Calculations with PBE in the unnamed plane-wave code provided the refractive index, maximum zone-centre phonon frequency without LO shift and effective electron mass of 6 crystals that contain oxygen, which are summarized in the table below.

| crystal | structure | long-wavelength refractive index | max. phonon at Γ, no LO shift (cm⁻¹) | electron mass (mₑ) |
|---|---|---|---|---|
| Na2MgC2O6 | R-3 | 1.58 | 1400.54 | 1.173 |
| Ba3Nb2ZnO9 | P-3m1 | 2.26 | 754.49 | 0.921 |
| CaSO4 | F-43m | 1.36 | 1075.13 | 0.699 |
| MgSnB2O6 | R-3 | 1.85 | 1206.78 | 0.672 |
| GeO2 | C222_1 | 1.67 | 1002.45 | 0.497 |
| SrHfO3 | cubic perovskite | 2.10 | 560.04 | 0.488 |

Among these crystals, Ba3Nb2ZnO9 has the highest refractive index (2.26), while CaSO4 has the lowest (1.36). The refractive index and the maximum zone-centre phonon frequency without LO shift tend to move in opposite directions: a higher refractive index usually comes with a lower maximum zone-centre phonon frequency without LO shift. Not every pair follows the rule. For Na2MgC2O6 the refractive index is 1.58 and for CaSO4 it is 1.36, yet the maximum zone-centre phonon frequency without LO shift of Na2MgC2O6 (1400.54 cm⁻¹) is higher than that of CaSO4 (1075.13 cm⁻¹).